**On the formation energy and effective electron mass of crystals of space group R3**

For 7 crystals of space group R3, the formation energy and effective electron mass were calculated in SIESTA 5.4.2 with PBEsol, and the table collects the results. The mean atomic mass was derived from the formula rather than computed.

| crystal | formation energy (eV/atom) | electron mass (mₑ) | mean atomic mass (u) |
|---|---|---|---|
| ScGa3O6 | -2.452 | 0.3 | 35 |
| YAl4In3O12 | -2.545 | 0.3 | 37 |
| Zn2SiSnO6 | -1.919 | 0.3 | 37 |
| LuAl2GaO6 | -2.905 | 0.4 | 39 |
| Cd2SiSnO6 | -1.780 | 0.2 | 47 |
| YIn3O6 | -2.153 | 0.2 | 53 |
| Hf2InCuO6 | -2.615 | 0.5 | 63 |

At the top of the range in formation energy stood Cd2SiSnO6 with -1.780 eV/atom, and at the bottom LuAl2GaO6 with -2.905 eV/atom. On the whole, the effective electron mass fell as the formation energy rose, though not in every case. One exception was Zn2SiSnO6: its formation energy was higher than that of YIn3O6 (-1.919 eV/atom against -2.153 eV/atom), yet its effective electron mass was larger (0.3 mₑ against 0.2 mₑ). The calculations gave no answer on whether each of these crystals can be made. Some have been described only on paper.